Listed are 8 point defects in crystals that contain gallium with their outward shift of the neighbours and maximum shift of a host atom, as calculated in tblite with GFN1-xTB.

```
crystal     crystal structure                                                                                      defect  mean outward shift of neighbours (Å)  max. shift of a host atom (Å)
AlGa5As4P2                 Pm                                                  As vacancy (site 2 of 4), cell of 23 atoms                                −0.181                            0.7
Ga5As3P2                  R3m                                            Ga-on-P antisite (site 2 of 2), cell of 30 atoms                                 0.042                            0.4
Ga3AlAs4                 Pmm2                                           As-on-Ga antisite (site 1 of 2), cell of 32 atoms                                 0.137                            0.4
Ga4As3N                 P-43m                                                                Ga vacancy, cell of 31 atoms                                 0.331                            0.3
GaAl3As4                   Cm                                                                Ga vacancy, cell of 31 atoms                                −0.251                            0.3
Ga4As3P                  Amm2  P-on-Ga antisite (next to 4 As), −1.5% biaxial strain in the (001) plane, cell of 48 atoms                                 0.056                            0.2
AlGa4As5                  I-4                                                                Al vacancy, cell of 39 atoms                                −0.102                            0.1
Al5GaP6                    Cm                                           Ga-on-Al antisite (site 3 of 5), cell of 48 atoms                                 0.063                            0.1
```

The outward shift of the neighbours and the maximum shift of a host atom did not follow each other in any clear way here.